**Computed minimum direct gap and electron affinity of sheets that contain selenium**

Listed are 13 sheets that contain selenium with their minimum direct gap and electron affinity, as calculated in VASP 6.6.1 with PBE+D4. Before these calculations, the structures had been relaxed with PBE+D3(BJ).

\begin{tabular}{lrrr}
\hline
crystal & form & minimum direct gap (eV) & electron affinity (eV) \\
\hline
P2Se3 & single layer & 1.98 & 3.6 \\
GaSe & single layer & 2.13 & 3.8 \\
Ga2SeS & 2 layers & 1.79 & 3.9 \\
As2Se3 & 2 layers & 1.29 & 4.0 \\
Ga2TeSe & 4 layers & 0.68 & 4.1 \\
Sb2Se3 & 2 layers & 0.88 & 4.2 \\
BiSb3Te4Se2 & single layer & 1.00 & 4.3 \\
BiSbSe2I2 & 2 layers & 1.40 & 4.3 \\
In3Se2S & single layer & 1.83 & 4.4 \\
In2SeS & 2 layers & 1.29 & 4.5 \\
Bi2Sb2Te3Se3 & single layer & 0.99 & 4.5 \\
Bi2Te2Se & 3 layers & 0.37 & 4.6 \\
Bi4Te3Se3 & 2 layers & 0.57 & 4.7 \\
\hline
\end{tabular}

On the whole, a larger minimum direct gap went with a smaller electron affinity in this table. Against this tendency, In2SeS had a larger minimum direct gap than Ga2TeSe (1.29 eV and 0.68 eV) but a larger electron affinity (4.5 eV and 4.1 eV). Of the crystals listed, 5 contain bismuth. Their mean electron affinity was 4.5 eV, that of the others 4.1 eV. The electron affinity ranged from 3.6 eV for P2Se3 to 4.7 eV for Bi4Te3Se3.